### Results for crystals of two elements: density and volume per atom

The values below were calculated, not measured. They cover density and volume per atom for 9 crystals of two elements and were obtained with vdW-DF in VASP. Mean atomic masses were taken from the formulas and were not a result of the calculations.

```json
[
  {"crystal": "TiO (WC type)", "density (g/cm³)": 5.2, "volume per atom (Å³)": 10.12, "mean atomic mass (u)": 31.9},
  {"crystal": "SiC (zinc blende)", "density (g/cm³)": 3.1, "volume per atom (Å³)": 10.71, "mean atomic mass (u)": 20.0},
  {"crystal": "TaN (NiAs type)", "density (g/cm³)": 14.4, "volume per atom (Å³)": 11.24, "mean atomic mass (u)": 97.5},
  {"crystal": "TiSi2 (Fddd)", "density (g/cm³)": 3.9, "volume per atom (Å³)": 14.78, "mean atomic mass (u)": 34.7},
  {"crystal": "ScAl3 (Cu3Au type)", "density (g/cm³)": 2.9, "volume per atom (Å³)": 17.76, "mean atomic mass (u)": 31.5},
  {"crystal": "BaO2 (I4/mmm)", "density (g/cm³)": 5.2, "volume per atom (Å³)": 18.11, "mean atomic mass (u)": 56.4},
  {"crystal": "GaF (zinc blende)", "density (g/cm³)": 3.1, "volume per atom (Å³)": 24.04, "mean atomic mass (u)": 44.4},
  {"crystal": "HgS (zinc blende)", "density (g/cm³)": 6.7, "volume per atom (Å³)": 28.72, "mean atomic mass (u)": 116.3},
  {"crystal": "InAs (wurtzite)", "density (g/cm³)": 5.1, "volume per atom (Å³)": 31.18, "mean atomic mass (u)": 94.9}
]
```

In most pairs of crystals, the one with the higher density also had the higher mean atomic mass. Against this tendency, TiO had a higher density than GaF (5.2 g/cm³ and 3.1 g/cm³) but a lower mean atomic mass (31.9 u and 44.4 u). Even though its atoms were heavier, GaF was less dense than TiO. The reason was the larger volume per atom of GaF, 24.04 Å³ compared with 10.12 Å³, since density equals mean atomic mass over volume per atom.